### Log entry, crystals that contain selenium: minimum direct gaps

Below are calculated minimum direct gaps for 10 crystals that contain selenium. The method throughout is HSE06+D3(BJ), and the code is the unnamed code. We did not relax the structures again here. They come from an earlier relaxation with PBE+D3(BJ). The mean atomic mass column is taken from the formula, not from any of the runs.

```
crystal	mean atomic mass (u)	minimum direct gap (eV)
W4Se5S3 (Cm)	102.20	1.8
WSeS (P6_3mc)	98.29	2.2
W3Se2S4 (Cm)	93.08	2.3
WMoSe2S2 (P3m1)	83.64	1.9
Ga3InSe4 (P3m1)	79.98	1.4
SnSeS (P3m1)	76.58	2.1
ZnSe (P4/nmm)	72.18	2.6
MoSeS (P6_3mc)	68.99	2.1
ZrSeS (P3m1)	67.42	2.0
SiSeS (P3m1)	46.37	2.2
```

The minimum direct gap ranges from 1.4 eV for Ga3InSe4 up to 2.6 eV for ZnSe. As far as this table goes, the minimum direct gap and the mean atomic mass are not related in any obvious way.